This table holds the change in volume per atom and distance to the site's neighbours of 11 point defects in crystals that contain chlorine. The numbers come from SevenNet-0+D3(BJ) calculations run in SevenNet 0.13.0.

| crystal | crystal structure | defect | change in volume (%) | mean distance to neighbours (Å) |
|---|---|---|---|---|
| SbI3Cl8 | P-1 | O-doped, cell of 36 atoms | −1.22 | 1.830 |
| LaClO | P4/nmm | F-doped, cell of 24 atoms | −1.06 | 3.430 |
| ScCl3 | R-3 | 12.5% Zr | −1.01 | 2.494 |
| RbNiCl3 | P6_3/mmc | Cu-doped, cell of 30 atoms | −0.17 | 2.462 |
| MgCl2 | R-3m | 3.12% Se, +2% biaxial strain in the (0001) plane | −0.11 | 2.642 |
| LiNbCl6 | R-3 | Ta-doped, cell of 32 atoms | −0.03 | 2.361 |
| Cs3P2Cl9 | P-3m1 | As-doped, cell of 28 atoms | 0.85 | 2.458 |
| CsCl | rock salt | S-doped, cell of 32 atoms | 0.92 | 3.351 |
| CdCl2 | R-3m | 14.3% Sb | 1.47 | 2.716 |
| K4BrCl3 | R-3m | Te-doped, cell of 32 atoms | 1.87 | 3.322 |
| TiAsCl | P3m1 | 25% S, −1% biaxial strain in the (0001) plane | 2.44 | 2.415 |

Plot distance to the site's neighbours against change in volume per atom for these crystals. The points show no clear pattern. The distance to the site's neighbours spans from 1.830 Å for O-doped SbI3Cl8 to 3.430 Å for F-doped LaClO.